### Table: bulk modulus, shear modulus and maximum zone-centre phonon frequency without LO shift for crystals of space group P2_1/m

This page gives calculated bulk modulus, shear modulus and maximum zone-centre phonon frequency without LO shift for 13 crystals of space group P2_1/m. The calculations were done in UPET at the PET-OMat-S level.

| crystal | bulk modulus (GPa) | shear modulus (GPa) | max. phonon at Γ, no LO shift (cm⁻¹) |
|---|---|---|---|
| HfTiB2 | 185 | 154.51 | 709.19 |
| YSc2N3 | 174 | 132.50 | 611.29 |
| TiVCo2Si2 | 188 | 98.70 | 440.48 |
| TiTaCo2Si2 | 197 | 105.77 | 432.78 |
| TiNbCo2Si2 | 190 | 100.60 | 429.49 |
| HfTiCo2Si2 | 175 | 93.94 | 418.31 |
| ZrTiSi2 | 141 | 88.10 | 408.73 |
| AlBiS3 | 41 | 23.29 | 408.33 |
| PdPtSi2 | 157 | 64.71 | 386.30 |
| ZrHfSiGe | 130 | 71.86 | 371.66 |
| HfNiSiGe | 128 | 34.46 | 343.68 |
| TiMo2 | 189 | 61.70 | 235.59 |
| HfNb | 117 | 28.09 | 174.12 |

The maximum zone-centre phonon frequency without LO shift ranges from 174.12 cm⁻¹ for HfNb up to 709.19 cm⁻¹ for HfTiB2. On the whole, the maximum zone-centre phonon frequency without LO shift and the shear modulus go up together: a higher maximum zone-centre phonon frequency without LO shift tends to come with a higher shear modulus. AlBiS3 and TiMo2 do not follow this. The maximum zone-centre phonon frequency without LO shift of AlBiS3 is higher (408.33 cm⁻¹ versus 235.59 cm⁻¹), but its shear modulus of 23.29 GPa is lower than the 61.70 GPa of TiMo2. The maximum zone-centre phonon frequency without LO shift hardly differs between ZrTiSi2 (408.73 cm⁻¹) and AlBiS3 (408.33 cm⁻¹). The shear modulus does, though: 88.10 GPa for ZrTiSi2, 23.29 GPa for AlBiS3.